The table contains 8 crystals that contain magnesium. For each crystal it shows the band gap and volume per atom, calculated with LDA in Quantum ESPRESSO 7.5.

```
crystal             structure  band gap (eV)  volume per atom (Å³)
Mg4AsBr3Cl2             P-62m           2.02                25.206
SrMgO2                 P4/mmm           1.92                13.375
MgCdS2                   P3m1           1.84                22.922
MgTl3                P6_3/mmc           0.00                25.197
MgSiO3                    R3c           5.87                 8.198
Mg2TiSn3O10                Cm           2.77                12.329
Y4MgP4O                 P-43m           0.00                20.377
KMgF3        cubic perovskite           7.41                11.947
```

Among these crystals, the volume per atom ranges from 8.198 Å³ for MgSiO3 to 25.206 Å³ for Mg4AsBr3Cl2. The table shows a tendency for the band gap to decrease as the volume per atom increases. Some crystals do not fit this tendency. The tendency does not hold for Mg4AsBr3Cl2 and Y4MgP4O. For Mg4AsBr3Cl2, the volume per atom is 25.206 Å³ and the band gap is 2.02 eV. For Y4MgP4O, they are 20.377 Å³ and 0.00 eV. So Mg4AsBr3Cl2 has the larger volume per atom but the larger band gap. Split the table in two groups. The 4 crystals that contain oxygen have a mean volume per atom of 13.570 Å³, and all others have a mean of 21.318 Å³.

Measured band gaps are usually larger than those calculated with LDA.